Table contents: gap between filled and empty levels and maximum atomic spin moment of 10 point defects in crystals that contain sulfur, from HSE06 calculations performed with VASP. The calculations used structures relaxed at the r2SCAN level.

```
crystal,crystal structure,defect,gap between filled and empty levels (eV),max. spin moment of an atom (μB)
HfSn3S8,R-3m,"far pair of P dopants, cell of 48 atoms",0.9,0.357
CdS,wurtzite,"Au-doped, cell of 36 atoms",0.7,0.274
AlAgS2,I-42d,"Ti-doped, cell of 32 atoms",2.2,0.873
Mg2Cd3Se4S,Imm2,"As-doped, cell of 30 atoms",1.0,0.333
ScBiSO2,P-6m2,"N-doped, cell of 30 atoms",1.8,0.567
ZnS,wurtzite,"Re-doped, cell of 48 atoms",1.1,0.647
Zn3Al2S6,R3,4.17% P,0.5,0.215
Mg2InAgS4,I-42m,5% Bi,1.2,0.337
HgS,P3_221,"Sb-doped, cell of 24 atoms",0.9,0.324
SnS2,Fd-3m,6.25% Fe,1.8,2.538
```

The data show a general trend of maximum atomic spin moment rising with gap between filled and empty levels. Compared with HfSn3S8 (far pair of P dopants), As-doped Mg2Cd3Se4S has a larger gap between filled and empty levels (1.0 eV against 0.9 eV), while its maximum atomic spin moment is smaller (0.333 μB against 0.357 μB).